The table lists the band gap, density, formation energy and volume per atom of 16 crystals that contain gallium, calculated with PBEsol in VASP 6.6.1.

| crystal | structure | band gap (eV) | density (g/cm³) | formation energy (eV/atom) | volume per atom (Å³) |
|---|---|---|---|---|---|
| Al2Ga4P3N3 | Pm | 0.000 | 4.3 | -0.469 | 15.19 |
| LuAlGa2S6 | R3 | 1.293 | 4.6 | -1.022 | 19.14 |
| La2AlGaS6 | P4/mmm | 0.000 | 4.7 | -1.298 | 20.12 |
| Sc4GaN5 | R-3m | 0.258 | 4.9 | -1.695 | 10.83 |
| Ga2PN | Ima2 | 0.000 | 4.9 | -0.259 | 15.49 |
| YAlGaN3 | P1 | 2.299 | 5.0 | -1.232 | 12.72 |
| Ga6Sb2AsP3 | P1 | 0.500 | 5.0 | -0.259 | 23.03 |
| GaIn5BiP5 | Pmm2 | 0.000 | 5.3 | -0.134 | 26.24 |
| GaBSbN | Pmm2 | 0.000 | 5.4 | -0.051 | 16.75 |
| Ga5InSb6 | R3 | 0.000 | 5.6 | -0.095 | 29.51 |
| AlGa3O6 | R-3 | 3.290 | 5.8 | -2.249 | 9.44 |
| GaInB2N4 | P4/mmm | 0.000 | 6.0 | 0.788 | 9.09 |
| Al3Ga3WO12 | R3 | 3.048 | 6.1 | -2.376 | 9.56 |
| Ga4In4Bi3SbAs4 | R3m | 0.000 | 6.3 | -0.081 | 29.51 |
| CsGaTc2O6 | P4/mmm | 0.000 | 6.3 | -1.451 | 13.04 |
| GaSb | rock salt | 0.000 | 6.9 | 0.027 | 23.14 |

Across the table, band gap and formation energy mostly move in opposite directions, a larger band gap usually meaning a lower formation energy. Ga6Sb2AsP3 runs against this trend: its band gap is larger than that of CsGaTc2O6 (0.500 eV against 0.000 eV), yet its formation energy, at -0.259 eV/atom, is higher than the -1.451 eV/atom of CsGaTc2O6. Another exception is YAlGaN3. Compared with Sc4GaN5, it has a larger band gap, 2.299 eV against 0.258 eV, yet a formation energy that is higher, -1.232 eV/atom against -1.695 eV/atom. Mean formation energy: -2.025 eV/atom for the 3 crystals that contain oxygen, -0.445 eV/atom for the others.